We calculated the minimum direct gaps of 11 crystals that contain lead with HSE06@PBE in GPAW and give the results in the table. The crystal structures were relaxed beforehand with PBE, a different method from the one used for these values. The column for mean atomic mass is taken from the formula alone.

| crystal | structure | mean atomic mass (u) | minimum direct gap (eV) |
|---|---|---|---|
| CdPbS2 | P3m1 | 96 | 2.546 |
| HfSn2Pb3O9 | P4/mmm | 79 | 3.736 |
| CsSnPbBr5 | Fmmm | 107 | 3.501 |
| CaPbTe2 | P4/mmm | 126 | 1.430 |
| RbPbBr3 | cubic perovskite | 106 | 2.355 |
| PbSb2O6 | P-31m | 61 | 3.534 |
| SiGePbN4 | Pm | 52 | 1.560 |
| MgPb2F6 | P-3m1 | 61 | 6.150 |
| CdPbTeSe | R3m | 132 | 1.226 |
| Pb8Te7Se | C2/m | 164 | 1.074 |
| ZnSnPb6Te8 | P2/m | 153 | 0.911 |

The minimum direct gap ranges from 0.911 eV for ZnSnPb6Te8 up to 6.150 eV for MgPb2F6. On the whole, the mean atomic mass falls as the minimum direct gap rises: where the minimum direct gap is larger, the mean atomic mass tends to be lower. One case against the tendency: HfSn2Pb3O9 has a minimum direct gap of 3.736 eV and SiGePbN4 one of 1.560 eV, but the mean atomic mass of HfSn2Pb3O9 (79 u) is higher than that of SiGePbN4 (52 u). Compare CsSnPbBr5 and PbSb2O6. Their minimum direct gaps nearly match (3.501 eV against 3.534 eV), while their mean atomic masses are clearly apart (107 u against 61 u). The 4 crystals that contain tellurium have a mean minimum direct gap of 1.160 eV, the others one of 3.340 eV.